Mean nearest-neighbour distance and formation energy across a set of crystals of space group P2/m

Below are the mean nearest-neighbour distance and formation energy of 8 crystals of space group P2/m. All values come from calculations with PET-OMat-S in UPET 0.3.1.

| crystal | mean nearest-neighbour distance (Å) | formation energy (eV/atom) |
|---|---|---|
| SrHf5 | 3.068 | 0.35 |
| CoNi2Pd | 2.563 | 0.07 |
| MnFe3 | 2.435 | 0.05 |
| MnFe2CoNi2 | 2.468 | -0.01 |
| MnGaS2I | 2.511 | -0.32 |
| YScB2N4 | 1.858 | -0.36 |
| YScGa2N4 | 2.213 | -0.88 |
| YScAl2N4 | 2.157 | -1.40 |

- Among these crystals, SrHf5 has the highest formation energy, at 0.35 eV/atom, while YScAl2N4 has the lowest, at -1.40 eV/atom.
- Where the formation energy is higher, the mean nearest-neighbour distance is usually larger too.
- An exception is MnFe3 against MnGaS2I: MnFe3 has the higher formation energy of the two (0.05 eV/atom against -0.32 eV/atom), yet its mean nearest-neighbour distance of 2.435 Å is smaller than that of MnGaS2I (2.511 Å).